Table of net spin moment per atom, density and mean nearest-neighbour distance for crystals that contain lanthanum

The table lists 10 crystals that contain lanthanum with their net spin moment per atom, density and mean nearest-neighbour distance. Every value comes from my PBE calculations in VASP 6.6.1.

| crystal | structure | net moment per atom (μB) | density (g/cm³) | mean nearest-neighbour distance (Å) |
|---|---|---|---|---|
| LaGdPd2Sb4 | P4mm | 0.9 | 8.265 | 2.980 |
| LaMnBiAs | I4/mmm | 0.0 | 8.044 | 2.871 |
| LaNi2As2 | P4/nmm | 0.0 | 7.787 | 2.573 |
| La3Re2O10 | C2/m | 0.1 | 7.692 | 2.037 |
| LaGdO3 | P3m1 | 1.4 | 7.349 | 2.363 |
| Ba2LaNi3O7 | Pmmm | 0.2 | 6.476 | 2.122 |
| La2ZnMo3O10 | I-4m2 | 0.1 | 6.264 | 2.043 |
| La3TiO6 | P3m1 | 0.1 | 6.208 | 2.297 |
| LaTiFe4Si4 | C2/m | 0.0 | 5.939 | 2.376 |
| LaCeBr6 | P-6 | 0.1 | 4.914 | 3.075 |

I looked for a trend between net spin moment per atom and mean nearest-neighbour distance, but the values look scattered. The mean nearest-neighbour distance ranges from 2.037 Å for La3Re2O10 up to 3.075 Å for LaCeBr6.